# Crystals of space group Immm that contain oxygen: lattice parameter b, longitudinal speed of sound and effective hole mass

This file holds lattice parameter b, longitudinal speed of sound and effective hole mass for 8 crystals of space group Immm that contain oxygen. The values come from PBEsol calculations run in Quantum ESPRESSO.

```
crystal     b (Å)  longitudinal speed of sound (km/s)  hole mass (mₑ)
Sc2TaNbO8  6.6441                               7.520           2.055
SiSn3O8    6.5565                               7.129           1.389
HfSi2SnO8  6.3335                               7.963           1.534
SiGe3O8    6.1726                               8.732           1.267
Si3SnO8    6.0591                               9.415           1.328
Si3GeO8    5.9943                              10.443           1.260
RbO        5.9311                               3.344           2.447
NaO        4.8601                               5.788           2.759
```

The table shows a trend. Where the effective hole mass is larger, the longitudinal speed of sound is mostly lower. The trend does not hold for Sc2TaNbO8 and SiSn3O8. Effective hole mass: 2.055 mₑ for Sc2TaNbO8, 1.389 mₑ for SiSn3O8. Longitudinal speed of sound: 7.520 km/s for Sc2TaNbO8, 7.129 km/s for SiSn3O8. So Sc2TaNbO8 has the larger effective hole mass, but its longitudinal speed of sound is higher. The 5 crystals that contain silicon have a mean effective hole mass of 1.356 mₑ. The others have a mean of 2.420 mₑ.